This table shows the density, band gap, mean nearest-neighbour distance and density of states near the Fermi level of 8 crystals that contain lithium. None of the values is measured: all were calculated in GPAW with LDA.

| crystal | structure | density (g/cm³) | band gap (eV) | mean nearest-neighbour distance (Å) | DOS within 0.2 eV of the Fermi level (states/eV per atom) |
|---|---|---|---|---|---|
| LiFeS2 | P-3m1 | 3.9 | 0.0 | 2.315 | 0.9 |
| LiInGe | half-Heusler | 5.4 | 0.0 | 2.690 | 0.0 |
| LiAlCu2 | Heusler | 5.6 | 0.0 | 2.491 | 0.3 |
| LiLaGa3 | I-4m2 | 6.2 | 0.0 | 2.653 | 0.3 |
| LiCu2 | P6/mmm | 6.3 | 0.0 | 2.385 | 0.3 |
| Li2PdSb | F-43m | 6.7 | 0.0 | 2.697 | 0.3 |
| LiBi | CsCl type | 8.1 | 0.0 | 3.058 | 0.3 |
| LiIn2Pt | Heusler | 10.7 | 0.0 | 2.788 | 0.2 |

Of all the crystals listed, LiIn2Pt has the highest density, at 10.7 g/cm³. The lowest density belongs to LiFeS2, at 3.9 g/cm³. Crystals with a higher density tend to have a larger mean nearest-neighbour distance as well. We should not read too much into this tendency. For LiCu2 the density is 6.3 g/cm³ and for LiInGe it is 5.4 g/cm³, so LiCu2 has the higher density. Its mean nearest-neighbour distance, however, is smaller, at 2.385 Å against 2.690 Å. Since LDA usually gives slightly smaller volumes than measured, the densities it gives are usually slightly too high.